### Crystals that contain titanium and their calculated density, formation energy, bulk modulus and minimum optical phonon frequency

The following table reports calculated values of the density, formation energy, bulk modulus and minimum optical phonon frequency for 11 crystals that contain titanium, obtained at the PET-OMAD-S level in UPET 0.3.1.

\begin{tabular}{lrrrrr}
\hline
crystal & structure & density (g/cm³) & formation energy (eV/atom) & bulk modulus (GPa) & min. optical phonon at Γ (cm⁻¹) \\
\hline
ZrTi6N7 & R-3m & 5.87 & -1.94 & 268.4 & 100 \\
Hf2Ti2VN5 & R-3m & 9.57 & -1.76 & 263.3 & 102 \\
Ti2WN3 & I4/mmm & 9.34 & -1.30 & 301.8 & -55 \\
ZrTiSi2 & Pmn2\_1 & 5.10 & -0.93 & 141.6 & 154 \\
HfTiGe2 & Pmn2\_1 & 9.21 & -0.70 & 128.4 & 94 \\
Ti2Mo2CN & I-4m2 & 7.05 & -0.70 & 185.7 & 133 \\
TiPt6Si2 & P-62m & 15.98 & -0.64 & 216.0 & 15 \\
TiTa2NbSi4 & Pmm2 & 8.31 & -0.44 & 166.2 & 59 \\
TiNbAl4 & Amm2 & 4.31 & -0.35 & 109.3 & 167 \\
TiTa2Al8W & Imm2 & 7.23 & -0.22 & 131.5 & 74 \\
TiAlCu2 & P4mm & 6.25 & -0.21 & 127.1 & 171 \\
\hline
\end{tabular}

Ti2WN3 has the lowest minimum optical phonon frequency in the table, -55 cm⁻¹, whereas that of TiAlCu2, 171 cm⁻¹, is the highest. The data suggest that the density is generally lower in crystals whose minimum optical phonon frequency is higher.

A counterexample is provided by Hf2Ti2VN5, whose minimum optical phonon frequency is higher than that of TiTa2NbSi4 (102 cm⁻¹ against 59 cm⁻¹) while its density is higher (9.57 g/cm³ against 8.31 g/cm³). A further exception is found in Ti2Mo2CN and ZrTi6N7: Ti2Mo2CN has the higher minimum optical phonon frequency (133 cm⁻¹ against 100 cm⁻¹), yet its density of 7.05 g/cm³ is higher than the 5.87 g/cm³ of ZrTi6N7. Those 3 crystals in the table that contain aluminium show a mean minimum optical phonon frequency of 137 cm⁻¹, the rest one of 75 cm⁻¹. Where the table reports a negative phonon frequency, this should be read as an imaginary frequency, which in turn shows that the crystal is not stable in the form considered.